Table of lattice parameter a and density for crystals of space group Fd-3m that contain nitrogen

The table lists the lattice parameter a and density of 6 crystals of space group Fd-3m that contain nitrogen, calculated with SevenNet-l3i5 in SevenNet. Unlike the other columns, the mean atomic mass was derived from the chemical formula rather than from the calculations.

```
crystal,a (Å),density (g/cm³),mean atomic mass (u)
Si3N4,7.7883,3.945,20.0
Ge3N4,8.3160,6.327,39.1
ScGaN2,8.8205,5.524,35.7
Hf3N4,9.0708,10.528,84.5
Sn3N4,9.1435,7.162,58.9
Sr2NF,10.7365,4.471,52.1
```

A tendency was seen for the lattice parameter a to be larger in crystals with a higher mean atomic mass. An exception was Hf3N4, whose mean atomic mass of 84.5 u exceeded the 52.1 u of Sr2NF, while its lattice parameter a of 9.0708 Å was smaller than the 10.7365 Å of Sr2NF. Among these crystals, the lattice parameter a reached its maximum of 10.7365 Å for Sr2NF and its minimum of 7.7883 Å for Si3N4.